The table gives gap between filled and empty levels and maximum atomic spin moment of 12 point defects in crystals that contain oxygen. These are calculated values, obtained with BLYP in SIESTA. The input structures had already been relaxed using PBE.

```
crystal,crystal structure,defect,gap between filled and empty levels (eV),max. spin moment of an atom (μB)
MgHfAl2O6,Imm2,"Bi-doped, cell of 40 atoms",0.20,0.39
Y2O3,C2/m,"Y vacancy (site 2 of 3), cell of 29 atoms",0.00,0.62
SrFe2P4O14,P-1,"Ge-doped, cell of 42 atoms",0.00,3.99
MgZn5O6,Cm,"Zn vacancy (site 4 of 5), cell of 23 atoms",0.00,0.41
TaInSi2O8,I-4m2,"Si vacancy (site 2 of 2), cell of 35 atoms",0.00,0.77
ZrHfO4,I4_1/a,"Zr vacancy, cell of 23 atoms",0.00,0.66
TiO2,C2/m,12.5% N,0.15,0.79
LaClO,P4/nmm,"As-doped, cell of 24 atoms",0.16,0.51
ScFeO3,R32,"Pt-doped, cell of 40 atoms",0.00,4.03
Al2O3,C2/m,"H interstitial, cell of 31 atoms",1.27,0.51
Ba2MgWO6,Fm-3m,"Ba vacancy, cell of 29 atoms",0.00,0.23
LiMg6GaO8,P4/mmm,"Au-doped, cell of 32 atoms",0.00,0.46
```

There is no clear trend between the gap between filled and empty levels and the maximum atomic spin moment here. The maximum atomic spin moment of Pt-doped ScFeO3 is the largest in the set (4.03 μB). The maximum atomic spin moment of the Ba vacancy in Ba2MgWO6 is the smallest (0.23 μB).